Using the unnamed code with HSE06, we calculated the ionisation energy, mean nearest-neighbour distance and minimum direct gap of 9 films with (100) faces. Here are the numbers.

```
crystal             crystal structure    film  ionisation energy (eV)  mean nearest-neighbour distance (Å)  minimum direct gap (eV)
Mg2ZnCdSe4(100)                 I-42m   8.9 Å                    6.51                               2.4426                      1.2
In2CuAgTe2Se2(100)                 C2  12.2 Å                    5.49                               2.5594                      1.4
Sn2Te5(100)                      C2/m   5.8 Å                    4.98                               2.8202                      1.6
ZnCd4Te4Se(100)                 I-4m2   9.0 Å                    5.80                               2.6925                      2.1
SrB2C2(100)                    I4/mcm  10.8 Å                    4.81                               1.7388                      2.2
Ag3AsS4(100)                   Pmn2_1  11.6 Å                    6.37                               2.3000                      2.3
Ag2GeTeS2(100)                   Imm2   4.1 Å                    5.89                               2.3155                      2.4
Bi2SO2(100)                      Pnnm   7.6 Å                    5.43                               2.2545                      2.6
Ba2ZrO4(100)                   I4/mmm   4.2 Å                    4.69                               2.1808                      3.9
```

Broadly speaking, the crystals whose mean nearest-neighbour distance is larger are the ones whose minimum direct gap is smaller. One exception is Sn2Te5(100) compared with Mg2ZnCdSe4(100): Sn2Te5(100) has the larger mean nearest-neighbour distance of the two (2.8202 Å against 2.4426 Å), yet its minimum direct gap is larger (1.6 eV against 1.2 eV). The mean nearest-neighbour distance is largest for Sn2Te5(100) (2.8202 Å) and smallest for SrB2C2(100) (1.7388 Å).